## C/a ratio, lattice parameter a and density of crystals of space group I4_1/amd

The table lists the c/a ratio, lattice parameter a and density of 6 crystals of space group I4_1/amd, calculated with PBEsol in the unnamed code. The mean atomic mass is not a calculated result. It follows directly from the chemical formula.

| crystal | c/a | mean atomic mass (u) | a (Å) | density (g/cm³) |
|---|---|---|---|---|
| LaSi2 | 3.26 | 65.0 | 4.26 | 5.15 |
| Cs | 3.62 | 132.9 | 5.02 | 1.92 |
| Ge | 0.55 | 72.6 | 5.12 | 6.57 |
| Sn | 0.54 | 118.7 | 5.83 | 7.34 |
| HfSiO4 | 0.91 | 45.1 | 6.58 | 6.95 |
| ZrSiO4 | 0.90 | 30.6 | 6.62 | 4.65 |

Of the crystals listed, Cs has the largest c/a ratio, 3.62, and Sn has the smallest, 0.54. In most of the table, where the density is higher, the c/a ratio is smaller. The tendency does not hold for LaSi2 and ZrSiO4. The density of LaSi2, 5.15 g/cm³, is higher than that of ZrSiO4, 4.65 g/cm³, but its c/a ratio, 3.26, is larger than the 0.90 of ZrSiO4.